Results for films with (110) faces: ionisation energy, minimum direct gap and electron affinity

Each row of the table is one of 9 films with (110) faces. The columns hold ionisation energy, minimum direct gap and electron affinity, and these were computed in CP2K with PBE+D3(BJ). The atomic positions and cell shapes had already been relaxed with PBE. The present calculations start from those structures.

| crystal | crystal structure | film | ionisation energy (eV) | minimum direct gap (eV) | electron affinity (eV) |
|---|---|---|---|---|---|
| CsH(110) | CsCl type | 5.4 Å | 2.8 | 2.64 | 0.67 |
| Al3PN2(110) | Cmc2_1 | 15.1 Å | 5.8 | 2.69 | 3.46 |
| Ba2S3(110) | I4_1md | 4.3 Å | 4.3 | 1.81 | 2.54 |
| Ga5Sb3As2(110) | – | 11 Å, As at the surface | 4.6 | 0.47 | 4.27 |
| AgGaS2(110) | I-42d | 6.1 Å | 6.0 | 1.96 | 4.13 |
| GaAs(110) | zinc blende | 14.2 Å | 4.9 | 0.72 | 4.14 |
| CsKSnCl6(110) | F-43m | 11.1 Å | 7.3 | 2.57 | 4.72 |
| SiO2(110) | I-4 | 6.3 Å | 8.2 | 3.43 | 4.74 |
| GaSb(110) | zinc blende | 8.8 Å | 4.5 | 0.86 | 3.99 |

For the electron affinity, the two ends of the range are SiO2(110) and CsH(110). SiO2(110) sits at the top with 4.74 eV, and CsH(110) sits at the bottom with 0.67 eV. Compare the columns for ionisation energy and electron affinity. Where the ionisation energy is higher, the electron affinity is mostly larger too. Al3PN2(110) and Ga5Sb3As2(110) go against this tendency. Al3PN2(110) has the higher ionisation energy of the two (5.8 eV and 4.6 eV), but its electron affinity of 3.46 eV is smaller than that of Ga5Sb3As2(110), which is 4.27 eV.